### Minimum direct gaps of crystals that contain oxygen

For 11 crystals that contain oxygen, the minimum direct gaps were computed at the PBE level with CP2K. The results are collected in the table. No calculation is required for the mean atomic mass, which is determined by the formula.

| crystal | structure | minimum direct gap (eV) | mean atomic mass (u) |
|---|---|---|---|
| KLaTaBiO6 | P4mm | 1.7 | 66 |
| Cs2TaNbO6 | Pmm2 | 2.7 | 64 |
| LuTiClO3 | C2/m | 3.1 | 51 |
| La2MgTiO6 | R-3 | 3.3 | 45 |
| Na2TaNbO6 | Cm | 2.5 | 42 |
| GeO2 | P4_32_12 | 3.1 | 35 |
| BaZrSi3O9 | P-6c2 | 4.8 | 33 |
| LiNbSbHO6 | R3 | 2.8 | 32 |
| Ga2SiO5 | Pnnm | 3.1 | 31 |
| LaAl2BO6 | R32 | 3.0 | 30 |
| CaCrO4 | I4_1/amd | 2.3 | 26 |

The mean atomic mass and the minimum direct gap do not appear to be related in any clear way here.